Table of Debye temperature, mean nearest-neighbour distance, maximum zone-centre phonon frequency without LO shift and shear modulus for crystals of space group Pmn2_1

The table lists the Debye temperature, mean nearest-neighbour distance, maximum zone-centre phonon frequency without LO shift and shear modulus of 20 crystals of space group Pmn2_1. All values were calculated with PET-OMAD-S in UPET 0.3.1.

| crystal | elastic Debye temperature (K) | mean nearest-neighbour distance (Å) | max. phonon at Γ, no LO shift (cm⁻¹) | shear modulus (GPa) |
|---|---|---|---|---|
| In2PBr | 179 | 2.64 | 316 | 13.83 |
| MgHg2S3 | 186 | 2.49 | 341 | 15.34 |
| ZnHgSe2 | 191 | 2.49 | 215 | 19.56 |
| GaInTeS | 203 | 2.59 | 290 | 18.46 |
| InCuAg2 | 212 | 2.79 | 184 | 25.54 |
| InPd2As | 250 | 2.59 | 229 | 35.79 |
| In2AsP | 254 | 2.57 | 317 | 27.12 |
| InPd2Ge | 256 | 2.57 | 234 | 37.50 |
| Pt2SiSn | 259 | 2.53 | 377 | 52.10 |
| Zn2GaAgS4 | 303 | 2.31 | 359 | 27.46 |
| AlGa2SbAs2 | 303 | 2.48 | 353 | 35.11 |
| Ge7C | 343 | 2.23 | 545 | 43.00 |
| Al2AsP | 424 | 2.39 | 423 | 38.83 |
| WMoC | 463 | 2.10 | 684 | 135.72 |
| InHO2 | 509 | 1.43 | 1927 | 67.15 |
| ZrTiSi2 | 560 | 2.52 | 427 | 93.12 |
| Al2PN | 597 | 2.02 | 621 | 54.25 |
| MgCdGe2O6 | 625 | 1.95 | 723 | 104.16 |
| GaHO2 | 717 | 1.38 | 2186 | 101.44 |
| AlHO2 | 1120 | 1.36 | 2052 | 152.26 |

The table shows a tendency. A higher Debye temperature usually comes with a higher shear modulus. Al2PN does not fit this pattern when set beside WMoC. Its Debye temperature is higher, 597 K against 463 K. Its shear modulus is lower, 54.25 GPa against 135.72 GPa.